**Computed maximum zone-centre phonon frequency without LO shift and mean nearest-neighbour distance for crystals that contain germanium**

The table lists 13 crystals that contain germanium with their maximum zone-centre phonon frequency without LO shift and mean nearest-neighbour distance. All values were calculated with MACE-MPA-0 in MACE 0.3.16.

| crystal | max. phonon at Γ, no LO shift (cm⁻¹) | mean nearest-neighbour distance (Å) |
|---|---|---|
| ZrSi2GeN4O2 (P1) | 887.0 | 1.73 |
| Al2GeO4 (spinel) | 684.2 | 2.00 |
| ZnIn2GeO6 (P4/mmm) | 691.1 | 2.02 |
| HfGeN2 (P4/nmm) | 524.0 | 2.15 |
| Ir7SiGe (P3m1) | 456.7 | 2.45 |
| CoPdGe (P6_3/mmc) | 247.9 | 2.51 |
| TiPd6Si3Ge3 (P3m1) | 377.2 | 2.53 |
| CaGeSnPb5O2 (Amm2) | 390.6 | 2.55 |
| Ti2InGe (P6_3/mmc) | 270.9 | 2.61 |
| InNi2Ge (Heusler) | 166.7 | 2.66 |
| ZrTiGe (I4/mmm) | 234.8 | 2.67 |
| CdAu2GeTe4 (Amm2) | 151.8 | 2.75 |
| Ge4SnSe5 (I4/mmm) | 175.8 | 2.76 |

Of all crystals in the table, Ge4SnSe5 has the largest mean nearest-neighbour distance and ZrSi2GeN4O2 the smallest. As a tendency, the mean nearest-neighbour distance is smaller in crystals whose maximum zone-centre phonon frequency without LO shift is higher. An exception to the trend: CaGeSnPb5O2 has a higher maximum zone-centre phonon frequency without LO shift than CoPdGe (390.6 cm⁻¹ against 247.9 cm⁻¹), but a larger mean nearest-neighbour distance (2.55 Å against 2.51 Å).